Computed band gap and formation energy of crystals that contain oxygen

For 13 crystals that contain oxygen, the band gap and formation energy were calculated at the LDA level in Quantum ESPRESSO. The results are tabulated below. Unlike the other columns, the mean atomic mass came directly from the composition.

\begin{tabular}{lrrrr}
\hline
crystal & structure & mean atomic mass (u) & band gap (eV) & formation energy (eV/atom) \\
\hline
Ir3RuO8 & C2/m & 67 & 0.00 & -1.2437 \\
GaCuO2 & P3m1 & 41 & 0.00 & -1.2625 \\
IrRu3O8 & P2/m & 52 & 0.00 & -1.3620 \\
MnO & I-4m2 & 35 & 0.00 & -1.4042 \\
GeSnO3 & Amm2 & 48 & 1.40 & -1.5356 \\
TiIrRu2O8 & Cmm2 & 48 & 0.00 & -1.8132 \\
Fe2SiO4 & Fmm2 & 29 & 0.00 & -1.8622 \\
AlO & zinc blende & 21 & 0.00 & -2.0130 \\
Mg2SO & I-42d & 24 & 1.13 & -2.0671 \\
V3IrO8 & P2/m & 39 & 0.00 & -2.3230 \\
Li2Si2O5 & Ccc2 & 17 & 5.25 & -2.9605 \\
ScNbO4 & P-4m2 & 34 & 1.81 & -3.3803 \\
KLaHf2O6 & Pmm2 & 63 & 3.56 & -3.6620 \\
\hline
\end{tabular}

The highest formation energy in the table belonged to Ir3RuO8, at -1.2437 eV/atom, and the lowest to KLaHf2O6, at -3.6620 eV/atom. As a rule, where the formation energy was higher, the band gap was smaller.

Against the tendency, GeSnO3 shows a higher formation energy than V3IrO8 (-1.5356 eV/atom vs. -2.3230 eV/atom), while its band gap is larger (1.40 eV vs. 0.00 eV). The mean formation energy was -1.4730 eV/atom among the 3 crystals that contain ruthenium and -2.2470 eV/atom among the rest.